# Crystals with the rock-salt structure, calculated lattice parameters a

The lattice parameters a of 7 crystals with the rock-salt structure were calculated with PBE in ABINIT 10.8.3 and are listed below. The mean atomic mass is not a calculated result. It follows from the formula.

| crystal | mean atomic mass (u) | a (Å) |
|---|---|---|
| InP | 72.9 | 5.541 |
| GeSb | 97.2 | 5.827 |
| SnO | 67.4 | 5.121 |
| KH | 20.1 | 5.697 |
| PbSe | 143.1 | 6.219 |
| YN | 51.5 | 4.909 |
| BiSe | 144.0 | 6.163 |

Crystals with a larger lattice parameter a mostly have a higher mean atomic mass as well. Counterexample: KH and SnO. Lattice parameter a: 5.697 Å and 5.121 Å. Mean atomic mass: 20.1 u and 67.4 u. So KH has the larger lattice parameter a and yet the lower mean atomic mass. Of all entries, PbSe has the largest lattice parameter a and YN the smallest: 6.219 Å and 4.909 Å.